The values below are Fermi velocity and degree of spin polarisation near the Fermi level of 7 crystals that contain tin, computed with LDA (VWN) as implemented in FLEUR. A prior relaxation with PBEsol provided the crystal structures for these calculations.

```
crystal	structure	mean Fermi velocity (×10⁵ m/s)	degree of spin polarisation (%)
FeIr2Sn	Heusler	1.71	70
Fe3Sn	Cu3Au type	2.17	68
VRh2Sn	I4/mmm	2.12	67
Co2AuSn	P4/mmm	1.89	66
FeRu2Sn	Heusler	3.10	45
Ni2MoSn	Heusler	2.22	20
FeOs2Sn	Heusler	2.71	9
```

- Where the Fermi velocity is higher, the degree of spin polarisation near the Fermi level is usually lower.
- Fe3Sn has a higher Fermi velocity than Co2AuSn (2.17 ×10⁵ m/s against 1.89 ×10⁵ m/s), yet its degree of spin polarisation near the Fermi level is higher: 68 % against 66 %.
- The degree of spin polarisation near the Fermi level ranges from 9 % for FeOs2Sn to 70 % for FeIr2Sn.